Results for crystals of four elements: band gap, formation energy and volume per atom

I calculated the band gap, formation energy and volume per atom of 14 crystals of four elements with optPBE-vdW, using VASP, and the values are collected below.

\begin{tabular}{lrrrr}
\hline
crystal & structure & band gap (eV) & formation energy (eV/atom) & volume per atom (Å³) \\
\hline
Ga3SbAsP & Cm & 0.0 & -0.2782 & 24.960 \\
Al3NiIrRu & P3m1 & 0.0 & -0.7775 & 13.257 \\
TiNb2AlC2 & P6\_3/mmc & 0.0 & -0.7428 & 13.261 \\
TiAlMo2C2 & P6\_3/mmc & 0.0 & -0.5316 & 12.303 \\
TiPtSiGe & Pmn2\_1 & 0.0 & -0.4228 & 16.277 \\
In4Cu4Se5S3 & Imm2 & 0.0 & -0.4851 & 24.445 \\
Be2Hg3Se4S & I-4m2 & 0.0 & -0.3694 & 24.288 \\
In3SbAsP & Cm & 0.0 & -0.1629 & 31.003 \\
LaGaAu2O4 & C2/m & 1.0 & -1.7297 & 16.203 \\
LaInAu2O4 & C2/m & 1.3 & -1.7181 & 17.728 \\
LaAlAu2O4 & C2/m & 1.4 & -2.0791 & 15.413 \\
YAl2Cu3O6 & C2/m & 1.9 & -2.3278 & 11.919 \\
Mg3Be2CdTe6 & Cm & 2.0 & -0.6278 & 30.635 \\
Y2AlCu3O6 & C2/m & 2.3 & -2.4452 & 13.763 \\
\hline
\end{tabular}

As a tendency, I see a larger volume per atom in the crystals whose formation energy is higher. An exception to this tendency: TiAlMo2C2 has a formation energy of -0.5316 eV/atom, above the -1.7297 eV/atom of LaGaAu2O4, but its volume per atom (12.303 Å³) is smaller than that of LaGaAu2O4 (16.203 Å³). Averaged over the 6 crystals that contain aluminium, the volume per atom is 13.319 Å³, against 23.192 Å³ for the rest. At the top of the range in volume per atom is In3SbAsP with 31.003 Å³, at the bottom YAl2Cu3O6 with 11.919 Å³.